# Crystals with the zinc-blende structure: calculated density and bulk modulus

Listed below are 8 crystals with the zinc-blende structure together with their density and bulk modulus. These values were obtained from r2SCAN+D3(BJ) calculations in GPAW.

| crystal | density (g/cm³) | bulk modulus (GPa) |
|---|---|---|
| HgSe | 7.9 | 52.13 |
| HgTe | 7.8 | 42.33 |
| CdSe | 5.6 | 54.63 |
| ZnSe | 5.4 | 68.67 |
| CdS | 4.8 | 64.07 |
| InP | 4.8 | 71.01 |
| ZnS | 4.2 | 82.97 |
| BP | 3.0 | 173.37 |

The bulk modulus tends to decrease as the density increases. Crystals whose density is higher mostly show a lower bulk modulus. The tendency is not followed by HgSe and HgTe. Here HgSe has the higher density, 7.9 g/cm³ compared with 7.8 g/cm³, while its bulk modulus of 52.13 GPa is higher than the value of 42.33 GPa for HgTe. Of the crystals in the table, HgSe has the highest density, at 7.9 g/cm³, and BP has the lowest, at 3.0 g/cm³.